**Point defects in crystals that contain potassium: maximum atomic spin moment and gap between filled and empty levels**

I calculated the maximum atomic spin moment and gap between filled and empty levels for 8 point defects in crystals that contain potassium with PBE, using VASP, and put the results in the table below. The atomic positions and cells were relaxed with PBEsol first, and the calculations here were run on those structures.

```
crystal,crystal structure,defect,max. spin moment of an atom (μB),gap between filled and empty levels (eV)
K2Na3F5,R-3m,"H interstitial, cell of 31 atoms",0.362,2.65
K2PtF6,P-3m1,"F interstitial, cell of 28 atoms",0.398,0.48
RbKTiCl6,F-43m,"Sb-doped, cell of 36 atoms",0.211,0.17
K2MnS2,Ibam,12.5% Ba,4.021,0.03
K4SnTe4,P-43m,"Sn vacancy, cell of 35 atoms",0.329,0.00
KMnF3,cubic perovskite,"Cu-doped, cell of 40 atoms",4.473,0.00
K4HgAsP,R3m,"Ge-doped, cell of 28 atoms",0.235,0.00
KCl,rock salt,"Te-doped, cell of 32 atoms",0.427,0.00
```

Split the table by whether the crystals contain fluorine: the 3 that do average 1.04 eV in gap between filled and empty levels, the others 0.04 eV. Comparing the maximum atomic spin moment with the gap between filled and empty levels across the table, there is no clear pattern.